### Distance to the site's neighbours and density of states near the Fermi level of point defects in crystals that contain niobium

Below are calculated distance to the site's neighbours and density of states near the Fermi level for 18 point defects in crystals that contain niobium. Method: HSE06, program: unnamed code.

```
crystal,crystal structure,defect,mean distance to neighbours (Å),DOS within 0.4 eV of the Fermi level (states/eV per atom)
NbC,rock salt,"P-doped, cell of 54 atoms",2.408,0.30
Nb,bcc,6.25% Ba,2.973,1.05
Nb4N5,I4/m,5% P,2.304,0.19
NbS,NiAs type,"W-doped, cell of 48 atoms",2.482,0.51
Nb2Si3C5,P3m1,8.33% Sb,2.084,0.25
NbWSi2C4,P3m1,"B-doped, cell of 32 atoms",2.093,0.24
Nb3Mo13,Pm-3m,"Re-doped, cell of 32 atoms",2.720,0.37
Nb3Sn,Pm-3n,"Sb-doped, cell of 32 atoms",2.937,0.93
Nb4O5,P4_2/nmc,2.5% N,2.124,0.18
NbN,NiAs type,"Re-doped, cell of 36 atoms",2.140,0.10
NbRu3,Cu3Au type,"Hf-doped, cell of 32 atoms",2.770,0.86
Nb3Si,Pm-3n,"Ga-doped, cell of 32 atoms",2.887,0.86
NbB2,P6/mmm,12.5% Al,2.019,0.28
NbAl5Ni2,I4/mmm,"Co-doped, cell of 32 atoms",2.548,0.21
Nb3Se4,P6_3/m,"P-doped, cell of 42 atoms",2.606,0.31
NbIr,P4/mmm,"V-doped, cell of 32 atoms",2.735,0.64
NbAu2,P6/mmm,"Ti-doped, cell of 27 atoms",2.976,0.27
Nb4Sn3,I4/mmm,"Ga-doped, cell of 35 atoms",3.131,0.43
```

Of all the crystals here, NbB2 with 12.5% Al has the smallest distance to the site's neighbours, 2.019 Å, and Ga-doped Nb4Sn3 the largest, 3.131 Å. Distance to the site's neighbours and density of states near the Fermi level tend to move together here. The crystals with a larger distance to the site's neighbours mostly show a higher density of states near the Fermi level. Ti-doped NbAu2 and W-doped NbS go against this. Ti-doped NbAu2 has the larger distance to the site's neighbours of the two (2.976 Å against 2.482 Å), yet its density of states near the Fermi level is lower: 0.27 states/eV per atom against 0.51 states/eV per atom. For the 3 crystals that contain carbon, the distance to the site's neighbours averages 2.195 Å. The others average 2.623 Å. A similar distance to the site's neighbours doesn't mean a similar density of states near the Fermi level. Sb-doped Nb3Sn has 2.937 Å and Ti-doped NbAu2 has 2.976 Å, but their density of states near the Fermi level comes out at 0.93 states/eV per atom and 0.27 states/eV per atom.